Using PET-OMAD-S in UPET, we calculated the formation energy and mean nearest-neighbour distance of 10 crystals of space group Cmmm, and the results are collected in the table below. The mean atomic mass in the table is not a calculated result, but follows directly from each formula.

```
crystal	mean atomic mass (u)	formation energy (eV/atom)	mean nearest-neighbour distance (Å)
LaSn2	125.4	-0.6955	3.2105
YScInN3	48.5	-1.2027	2.2512
Li6ICl5	28.8	-1.7414	2.5115
AlGe	49.8	0.1486	2.8244
Ag6ICl5	79.3	-0.3812	2.6823
Nb8C5N	58.4	-0.7313	2.1587
YVAl6	37.7	-0.2404	2.7350
TiMo3	83.9	-0.0592	2.6892
HfSnSe4	102.2	-0.6541	2.6312
ZrNb5N6	53.3	-1.3137	2.1676
```

LaSn2 has the largest mean nearest-neighbour distance in the table, 3.2105 Å, and Nb8C5N the smallest mean nearest-neighbour distance, 2.1587 Å. As a loose trend, the mean nearest-neighbour distance is larger in those crystals whose formation energy is higher. The comparison of Nb8C5N with Li6ICl5 goes against the trend. With −0.7313 eV/atom to −1.7414 eV/atom, Nb8C5N has the higher formation energy, but with 2.1587 Å to 2.5115 Å, its mean nearest-neighbour distance is the smaller of the two.